**Calculated minimum direct gap and volume per atom of crystals of four elements**

Using Quantum ESPRESSO, the minimum direct gap and volume per atom were calculated at the PBE level for 9 crystals of four elements, and the values are summarised in the following table. The column for mean atomic mass requires no calculation, since it is fixed by the formula of each crystal.

| crystal | minimum direct gap (eV) | volume per atom (Å³) | mean atomic mass (u) |
|---|---|---|---|
| NaLaAsI (P4/mmm) | 0.243 | 31.72 | 91 |
| KBa4Sb3O (I4/mcm) | 1.084 | 37.02 | 108 |
| LaTa2AgO7 (I-4m2) | 1.537 | 15.16 | 66 |
| LiLaSn2O6 (P4/mmm) | 1.995 | 13.54 | 48 |
| PbSbBrO2 (I4mm) | 2.143 | 20.57 | 88 |
| SrCaTi2O6 (Pmm2) | 2.398 | 12.27 | 32 |
| ZrSnPb2O6 (R3m) | 2.981 | 14.65 | 72 |
| SrSc2ZrO6 (R32) | 3.150 | 12.98 | 36 |
| Sc2PbB2O7 (R32) | 4.273 | 17.07 | 36 |

At 37.02 Å³, the volume per atom of KBa4Sb3O is the largest in the set. The smallest value, 12.27 Å³, belongs to SrCaTi2O6. A higher mean atomic mass is, on the whole, accompanied by a larger volume per atom. This tendency is not without exceptions. ZrSnPb2O6 has a higher mean atomic mass than Sc2PbB2O7 (72 u against 36 u), yet its volume per atom is smaller (14.65 Å³ against 17.07 Å³).